Point defects in crystals that contain magnesium: gap between filled and empty levels and maximum atomic spin moment

We calculated gap between filled and empty levels and maximum atomic spin moment for 11 point defects in crystals that contain magnesium. The method was HSE06. The program was the unnamed code. The results are listed below. Before these calculations, all structures had been relaxed with PBE.

| crystal | crystal structure | defect | gap between filled and empty levels (eV) | max. spin moment of an atom (μB) |
|---|---|---|---|---|
| MgHfSi2O7 | C2 | Cu-doped, cell of 44 atoms | 3.9 | 0.8 |
| MgZn2O3 | P2/m | Zn vacancy (site 3 of 3), cell of 47 atoms | 0.0 | 0.1 |
| MgSiN2 | P3m1 | C-doped, cell of 36 atoms | 0.0 | 0.4 |
| Mg3AlGaO6 | R3m | N-doped, cell of 44 atoms | 2.7 | 0.6 |
| MgZnO2 | P-4m2 | Zn vacancy, cell of 31 atoms | 0.0 | 0.4 |
| Li2MgMn3O8 | R-3m | Fe-doped, cell of 28 atoms | 3.1 | 2.7 |
| Mg4CdO5 | I4/m | Cu-doped, cell of 40 atoms | 3.0 | 0.7 |
| Mg2SiO4 | spinel | Mg-on-Si antisite, cell of 56 atoms | 0.0 | 0.3 |
| MgZnW2O8 | P2 | V-doped, cell of 48 atoms | 0.2 | 0.3 |
| MgZnSi2N4 | P2_1 | Si-on-N antisite (site 2 of 4), cell of 32 atoms | 1.0 | 0.2 |
| ScAlMgO4 | R3m | Pb-doped, cell of 28 atoms | 0.5 | 0.2 |

The gaps between filled and empty levels mostly follow the maximum atomic spin moments. A crystal with a larger maximum atomic spin moment usually has a larger gap between filled and empty levels. C-doped MgSiN2 and the Si-on-N antisite in MgZnSi2N4 run against this tendency. The maximum atomic spin moment of C-doped MgSiN2 is larger, at 0.4 μB against 0.2 μB. Yet its gap between filled and empty levels is smaller, at 0.0 eV against 1.0 eV. The Zn vacancy in MgZnO2 and Pb-doped ScAlMgO4 are a further exception. The Zn vacancy in MgZnO2 has the larger maximum atomic spin moment, at 0.4 μB against 0.2 μB. Its gap between filled and empty levels is still smaller, at 0.0 eV against 0.5 eV.